Listed below are 8 crystals of space group P3m1 that contain oxygen together with their lattice parameter a and density. The values come from PBE+D3(BJ) calculations performed in the unnamed plane-wave code. The mean atomic mass requires no calculation beyond the chemical formula of each crystal.

<table>
<tr><th>crystal</th><th>a (Å)</th><th>mean atomic mass (u)</th><th>density (g/cm³)</th></tr>
<tr><td>TaBiSe2O2</td><td>3.2852</td><td>96.64</td><td>8.5</td></tr>
<tr><td>Ta2SeO3</td><td>3.0642</td><td>81.48</td><td>9.5</td></tr>
<tr><td>CeSO</td><td>3.8742</td><td>62.73</td><td>5.4</td></tr>
<tr><td>Zn3In2O6</td><td>3.4269</td><td>47.43</td><td>6.1</td></tr>
<tr><td>NaTiWO4</td><td>2.8834</td><td>45.53</td><td>7.0</td></tr>
<tr><td>LiSbO2</td><td>3.8419</td><td>40.17</td><td>4.5</td></tr>
<tr><td>LiAsO2</td><td>3.6233</td><td>28.46</td><td>3.6</td></tr>
<tr><td>LiPO2</td><td>3.4888</td><td>17.48</td><td>2.4</td></tr>
</table>

- Of all entries, CeSO shows the largest lattice parameter a (3.8742 Å). At the other end stands NaTiWO4, with 2.8834 Å.
- In general, the lattice parameter a falls as the density rises, though not in every case.
- CeSO and LiPO2 run counter to this tendency. CeSO has the higher density of the two, 5.4 g/cm³ against 2.4 g/cm³, but a larger lattice parameter a, 3.8742 Å against 3.4888 Å.